Computed effective electron mass, effective hole mass and minimum direct gap for a set of crystals that contain indium

This section turns to 6 crystals that contain indium, whose effective electron mass, effective hole mass and minimum direct gap were computed with PBE+D4 as implemented in VASP and are listed in the table that follows. The geometries were not relaxed anew here, but taken from an earlier relaxation with PBE+D3(BJ). It should be kept in mind that the mean atomic mass is determined by the formula and is not an outcome of the calculations.

\begin{tabular}{lrrrrr}
\hline
crystal & structure & electron mass (mₑ) & hole mass (mₑ) & mean atomic mass (u) & minimum direct gap (eV) \\
\hline
Ga3InS4 & P3m1 & 0.184 & 0.37 & 56.5 & 1.3 \\
GaIn3Se3S & Cm & 0.099 & 0.18 & 85.4 & 0.5 \\
Ga3InSe4 & P3m1 & 0.096 & 0.18 & 80.0 & 0.6 \\
In4Se3S & P3m1 & 0.079 & 0.14 & 91.0 & 0.4 \\
Ga2In2Se3S & P3m1 & 0.100 & 0.19 & 79.8 & 0.6 \\
Ga3InSe3S & P3m1 & 0.118 & 0.21 & 74.1 & 0.6 \\
\hline
\end{tabular}

Of all the crystals listed, Ga3InS4 shows the largest minimum direct gap (1.3 eV), while the smallest minimum direct gap belongs to In4Se3S (0.4 eV). Broadly speaking, the mean atomic mass falls as the minimum direct gap rises in this set, so that crystals with a larger minimum direct gap mostly show a lower mean atomic mass. The calculations do not indicate whether every crystal listed here can be made, and some of them are so far known only on paper.